The energy above the bulk and mean nearest-neighbour distance given here for 7 sheets that contain iodine were calculated, with vdW-DF-cx as the method and SIESTA as the code.

```
crystal          form  energy above the bulk (J/m²)  mean nearest-neighbour distance (Å)
La2TeI2  single layer                         0.279                               3.2009
Hg2PI    single layer                         0.357                               2.6124
LaIO         2 layers                         0.302                               2.7495
LaI3         2 layers                         0.210                               3.1661
TaIN         2 layers                         0.492                               2.3680
PbIF         2 layers                         0.332                               2.8377
PbIBr        2 layers                         0.256                               3.1214
```

La2TeI2 has the largest mean nearest-neighbour distance in the table, 3.2009 Å, and TaIN the smallest, 2.3680 Å. In most cases, the crystal with the larger mean nearest-neighbour distance has the lower energy above the bulk. Compare La2TeI2 and LaI3: La2TeI2 has a larger mean nearest-neighbour distance, 3.2009 Å against 3.1661 Å, and still its energy above the bulk of 0.279 J/m² is higher than the 0.210 J/m² of LaI3.